The following table gives the calculated surface energy and mean nearest-neighbour distance of 12 films that contain tungsten. The calculations were carried out with PBEsol in the unnamed plane-wave code.

| crystal | crystal structure | film | surface energy (J/m²) | mean nearest-neighbour distance (Å) |
|---|---|---|---|---|
| WO2(110) | P4_2/mnm | 7.0 Å | 1.623 | 1.9380 |
| NbWO4(010) | Cmmm | 10.6 Å | 1.323 | 1.9552 |
| W2CO(11-20) | P3m1 | 4.4 Å | 1.711 | 1.9675 |
| ThWB4(010) | Cmmm | 14.4 Å | 2.562 | 2.0366 |
| Nb2WCN2(010) | Amm2 | 7.3 Å | 3.181 | 2.1210 |
| WP2(010) | Cmc2_1 | 16.7 Å | 1.718 | 2.2714 |
| WPbS4(001) | I4_1/a | 15.5 Å | 0.123 | 2.3103 |
| VCo2WSi2(010) | Pmc2_1 | 20.4 Å | 3.228 | 2.3185 |
| TiW2(100) | Fmmm | 4.7 Å | 3.326 | 2.5471 |
| W2Mo(10-10) | CdI2 type | 7.7 Å | 3.795 | 2.5721 |
| TiW7(010) | Cmmm | 4.5 Å | 3.313 | 2.5852 |
| TaW3Mo(010) | Fmm2 | 9.0 Å | 3.303 | 2.6922 |

The largest mean nearest-neighbour distance in the table is found for TaW3Mo(010) (2.6922 Å), and the smallest mean nearest-neighbour distance for WO2(110) (1.9380 Å). A tendency is seen for the surface energy to increase with the mean nearest-neighbour distance: crystals with a larger mean nearest-neighbour distance mostly show a higher surface energy. Comparison of WPbS4(001) with W2CO(11-20) shows a departure from this pattern. The mean nearest-neighbour distance of WPbS4(001) is larger (2.3103 Å compared with 1.9675 Å), whereas its surface energy is lower (0.123 J/m² compared with 1.711 J/m²). A nearly equal mean nearest-neighbour distance is found for WPbS4(001) (2.3103 Å) and VCo2WSi2(010) (2.3185 Å), whereas the surface energy is 0.123 J/m² for the former and 3.228 J/m² for the latter.